Computed median optical transition energy and reflectance at 589 nm of crystals of two elements

Calculations with HSE06+BSE, performed in VASP, yield the median optical transition energy and reflectance at 589 nm of the 8 crystals of two elements listed below. Before these calculations, the structures were relaxed with HSE06. Unlike the other columns, the mean atomic mass is obtained from the formula and not from calculation.

\begin{tabular}{lrrrr}
\hline
crystal & structure & mean atomic mass (u) & median optical transition energy (eV) & reflectance at 589 nm (\%) \\
\hline
Mg2C3 & Pnnm & 17 & 6.134 & 19.64 \\
SiC & zinc blende & 20 & 7.188 & 21.75 \\
MgO & rock salt & 20 & 10.404 & 8.10 \\
BP & zinc blende & 21 & 6.157 & 27.69 \\
TiO2 & I4\_1/amd & 27 & 5.883 & 19.20 \\
BAs & zinc blende & 43 & 5.732 & 29.05 \\
MgSe & zinc blende & 52 & 5.288 & 17.63 \\
TeO2 & P4\_12\_12 & 53 & 5.790 & 18.59 \\
\hline
\end{tabular}

The median optical transition energy and the mean atomic mass tend to move in opposite directions across the table. The tendency does not hold for SiC and Mg2C3. With a median optical transition energy of 7.188 eV, SiC exceeds Mg2C3 (6.134 eV), but the mean atomic mass of SiC, 20 u, is higher than that of Mg2C3, 17 u.